Films that contain copper: work function and density of states near the Fermi level

The 11 films that contain copper in the table are listed with their work function and density of states near the Fermi level. These were obtained from calculations with r2SCAN in VASP. The geometries come from an earlier relaxation with PBEsol.

| crystal | crystal structure | film | work function (eV) | DOS within 0.2 eV of the Fermi level (states/eV per atom) |
|---|---|---|---|---|
| LiBeCuIr(110) | F-43m | 7.8 Å | 3.567 | 0.270 |
| MgAl2Cu(001) | Cmcm | 14.2 Å | 4.331 | 0.323 |
| LaCu2Si2(100) | I4/mmm | 4.1 Å | 3.730 | 0.363 |
| NiCu2Pt(010) | C2/m | 6.6 Å | 4.513 | 0.907 |
| Ca2Cu(010) | Pnma | 8.3 Å | 2.974 | 0.722 |
| TiCuRu2(110) | P4/mmm | 4.3 Å | 4.133 | 0.915 |
| SrGaCu2(11-20) | R-3m | 8.4 Å | 3.617 | 0.608 |
| AlCu4(10-11) | R-3m | 9.0 Å | 4.316 | 0.330 |
| Al4CuPt(101) | P4/mmm | 10.1 Å | 4.115 | 0.375 |
| Al3Cu2(101) | I4/mmm | 10.9 Å | 4.296 | 0.369 |
| ScZrCu2(110) | P4/mmm | 9.0 Å | 3.685 | 1.051 |

In this table, the density of states near the Fermi level and the work function show no clear relation. Averaged over the 4 crystals that contain aluminium, the work function is 4.264 eV. Averaged over the others, it is 3.746 eV.